The following table covers 9 films with (110) faces. It shows their calculated work function and density of states near the Fermi level, obtained with rev-vdW-DF2 in CP2K 2026.2. The atomic positions and cell shapes had already been relaxed with PBEsol. The present calculations start from those structures.

```
crystal          crystal structure                    film  work function (eV)  DOS within 0.2 eV of the Fermi level (states/eV per atom)
CoRuSiGe(110)                 P4mm                   8.8 Å               4.942                                                        0.9
CoNiRuGe6(110)                Imm2                   9.8 Å               4.529                                                        0.6
LiGa4CdIr2(110)                  –  8 Å, Cd at the surface               4.359                                                        0.4
TiAl2Cu(110)                P4/mmm                   8.1 Å               4.384                                                        0.6
ZnPdRuPb(110)                 P4mm                   9.1 Å               4.530                                                        0.6
ScTaB2(110)                 Pmn2_1                   8.4 Å               3.978                                                        0.5
LiGa2Ir(110)                     –  8 Å, Li at the surface               4.229                                                        0.4
Zr4TaC5(110)                I4/mmm                   4.6 Å               3.382                                                        0.3
MoSiGe(110)                   I4mm                   4.6 Å               4.531                                                        0.7
```

Sorting the rows by work function reveals a pattern. Crystals whose work function is larger tend to have a density of states near the Fermi level that is higher, though not in every case. The tendency does not hold everywhere. Take LiGa4CdIr2(110) and ScTaB2(110). The work function of LiGa4CdIr2(110) is 4.359 eV and that of ScTaB2(110) is 3.978 eV, so LiGa4CdIr2(110) has the larger work function. Even so, the density of states near the Fermi level of LiGa4CdIr2(110) is lower than that of ScTaB2(110), 0.4 states/eV per atom compared with 0.5 states/eV per atom. Of the crystals in the table, 3 contain germanium. These have a mean work function of 4.667 eV. The other crystals have a mean of 4.144 eV.